### Calculated lattice parameter a, band gap and density of states near the Fermi level of crystals with the cubic perovskite structure

In the following table, 13 crystals with the cubic perovskite structure are compared by their lattice parameter a, band gap and density of states near the Fermi level, each value calculated with PBEsol in the unnamed plane-wave code.

| crystal | a (Å) | band gap (eV) | DOS within 0.2 eV of the Fermi level (states/eV per atom) |
|---|---|---|---|
| SrTaO3 | 4.018 | 0.00 | 0.22 |
| CaNiF3 | 4.042 | 0.00 | 0.38 |
| SrNbO3 | 4.019 | 0.00 | 0.23 |
| KCoF3 | 4.031 | 0.00 | 0.91 |
| BaNbO3 | 4.073 | 0.00 | 0.24 |
| AgWO3 | 3.888 | 0.00 | 0.23 |
| NbPbO3 | 4.039 | 0.00 | 0.40 |
| CaSbO3 | 4.138 | 0.00 | 0.14 |
| KWO3 | 3.916 | 0.00 | 0.20 |
| SrSbO3 | 4.172 | 0.00 | 0.14 |
| VAlO3 | 3.587 | 0.00 | 0.55 |
| BaTaO3 | 4.070 | 0.00 | 0.23 |
| CaNiCl3 | 4.606 | 0.00 | 0.28 |

Of all the entries, CaNiCl3 reaches the largest lattice parameter a and VAlO3 the smallest lattice parameter a, at 4.606 Å and 3.587 Å respectively. Comparing lattice parameter a with density of states near the Fermi level across the table reveals no clear pattern.